For 19 point defects in crystals that contain tin, the change in volume per atom and distance to the site's neighbours given here were obtained from SevenNet-0 calculations carried out with SevenNet.

| crystal | crystal structure | defect | change in volume (%) | mean distance to neighbours (Å) |
|---|---|---|---|---|
| Si2Ge3Sn | P3m1 | Bi-doped, cell of 24 atoms | 3.42 | 2.7102 |
| SnO2 | rutile | 3.12% Se | 3.10 | 2.4577 |
| Co2AuSn | Pmmm | 25% In, +1% biaxial strain in the (100) plane | 1.48 | 2.7539 |
| SiSn | P3m1 | Bi-doped, cell of 24 atoms | 1.29 | 2.7090 |
| Al4SnO8 | C2/m | N-doped, cell of 39 atoms | 0.96 | 1.9608 |
| Si3Ge4Sn | P3m1 | Al-doped, cell of 32 atoms | 0.78 | 2.4853 |
| Si3Ge3Sn2 | P3m1 | 8.33% Al | 0.57 | 2.6017 |
| Ge3Sn | P3m1 | 25% Sb | 0.54 | 2.6890 |
| CuAu2Sn3 | P-3m1 | 25% Ag | 0.46 | 2.8513 |
| ScCo2Sn | Heusler | Hf-doped, cell of 32 atoms | 0.35 | 2.6567 |
| Zn2SnO4 | spinel | 12.5% N | 0.28 | 2.0767 |
| Y2Al3SiSn | Cm | Sb-doped, cell of 28 atoms | 0.06 | 2.9725 |
| HfSiGeSnO8 | Imm2 | Sb-doped, cell of 48 atoms | 0.03 | 2.0549 |
| Sn3PbTe4 | Cmmm | In-doped, cell of 32 atoms | -0.23 | 3.1737 |
| Cu5AgSn2 | Pmm2 | 25% Cd | -0.53 | 2.8288 |
| Sn3N4 | P6_3/m | S-doped, cell of 28 atoms | -1.69 | 2.6333 |
| Ge7Sn | I-42m | Mn-doped, cell of 32 atoms | -2.04 | 2.3676 |
| GeSn | wurtzite | Mn-doped, cell of 36 atoms | -2.53 | 2.3815 |
| GeSn4C3 | P-43m | 12.5% Ga | -3.16 | 2.1980 |

Among the entries, Bi-doped Si2Ge3Sn has the largest change in volume per atom at 3.42 %, while GeSn4C3 with 12.5% Ga has the smallest, at -3.16 %. The distance to the site's neighbours and the change in volume per atom show no clear relation to each other in this table.